## Mean nearest-neighbour distance and formation energy in crystals of space group P4/nmm that contain oxygen, calculated values

Values of mean nearest-neighbour distance and formation energy for 17 crystals of space group P4/nmm that contain oxygen. They were calculated in MACE 0.3.16 with MACE-MPA-0.

```
crystal     mean nearest-neighbour distance (Å)  formation energy (eV/atom)
P2Te2O                                     2.47                        0.06
Bi2Se2O                                    2.62                       -0.73
RbNaO                                      2.38                       -0.88
YZnAsO                                     2.41                       -1.87
LaZnPO                                     2.43                       -1.97
LaCuTeO                                    2.54                       -1.97
LaCuSeO                                    2.46                       -2.10
LaCuSO                                     2.40                       -2.13
NaNdSO                                     2.53                       -2.25
KTiBiO4                                    2.12                       -2.26
LaYH2O2                                    2.33                       -2.36
YHO                                        2.27                       -2.39
CeSnO4                                     2.28                       -2.56
LaMgScO4                                   2.03                       -3.14
BaSrHfNbO6                                 2.23                       -3.19
BaSrHfTiO6                                 2.17                       -3.38
BaSrZrHfO6                                 2.26                       -3.44
```

For formation energy, the top value is 0.06 eV/atom, for P2Te2O. The bottom value is -3.44 eV/atom, for BaSrZrHfO6. There is a tendency here. Crystals with a higher formation energy usually have a larger mean nearest-neighbour distance. Compare RbNaO with NaNdSO. RbNaO has the higher formation energy (-0.88 eV/atom against -2.25 eV/atom), but its mean nearest-neighbour distance is smaller (2.38 Å against 2.53 Å). A further case runs against the trend. KTiBiO4 has a higher formation energy than CeSnO4 (-2.26 eV/atom and -2.56 eV/atom). Even so, the mean nearest-neighbour distance of KTiBiO4 is smaller than that of CeSnO4 (2.12 Å and 2.28 Å). Mean formation energy: -3.34 eV/atom for the 3 crystals that contain barium, -1.90 eV/atom for the rest.